How crystals that contain oxygen compare in transverse speed of sound and shear modulus

What follows are the calculated transverse speed of sound and shear modulus of 9 crystals that contain oxygen. The method was optB88-vdW, and the program was VASP.

| crystal | structure | transverse speed of sound (km/s) | shear modulus (GPa) |
|---|---|---|---|
| Li2O | antifluorite | 5.9 | 70.8 |
| CaTiO3 | cubic perovskite | 5.3 | 108.9 |
| SrCaTi2O6 | Fm-3m | 5.0 | 112.2 |
| BaZrO3 | cubic perovskite | 4.0 | 97.4 |
| SnO2 | rutile | 3.6 | 85.2 |
| GeCO4 | I-4 | 3.1 | 36.4 |
| Ca3PbO | Pm-3m | 3.1 | 47.5 |
| Sr3PbO | Pm-3m | 2.5 | 37.2 |
| Ba3PbO | Pm-3m | 2.1 | 27.0 |

SrCaTi2O6 has the highest shear modulus in the table. The lowest belongs to Ba3PbO. Look down the table, and a pattern appears. A higher shear modulus generally goes with a higher transverse speed of sound. SrCaTi2O6 and Li2O go against this tendency. SrCaTi2O6 has the higher shear modulus, 112.2 GPa against 70.8 GPa. Yet its transverse speed of sound is lower, 5.0 km/s against 5.9 km/s. Moving one element down its group yields the series Ca3PbO 47.5 GPa, Sr3PbO 37.2 GPa, Ba3PbO 27.0 GPa. The shear modulus goes down every time. Split the table in two. The 3 crystals that contain lead average 37.2 GPa in shear modulus, and the remaining ones average 85.2 GPa.